Calculated band gap, density and volume per atom for crystals that contain magnesium

For 7 crystals that contain magnesium, the band gap, density and volume per atom given here come from revPBE calculations run in SIESTA. The mean atomic mass needs no calculation of the crystal and is derived from the formula alone.

```
crystal             band gap (eV)  density (g/cm³)  volume per atom (Å³)  mean atomic mass (u)
Ca3MgF8 (Pm-3m)             6.445              3.0                  13.6                    25
YMg (CsCl type)             0.000              3.3                  28.1                    57
Mg2Zn (P-62m)               0.000              3.2                  19.8                    38
Mg2Hg2TeSe3 (Cm)            0.460              5.3                  32.0                   102
MgF2 (fluorite)             6.114              3.2                  10.9                    21
Ca2MgNi3H9 (P-3m1)          0.000              3.8                   8.5                    19
CaMgF4 (P4/mmm)             6.175              3.1                  12.7                    23
```

The volume per atom ranges from 8.5 Å³ for Ca2MgNi3H9 to 32.0 Å³ for Mg2Hg2TeSe3. Every crystal holds the same rank in volume per atom as in mean atomic mass. The mean volume per atom is 11.6 Å³ for the 3 crystals that contain calcium and 22.7 Å³ for all others.

With revPBE, calculated band gaps usually fall short of measured ones. With revPBE, calculated volumes tend to be slightly too large. The densities are correspondingly slightly too low.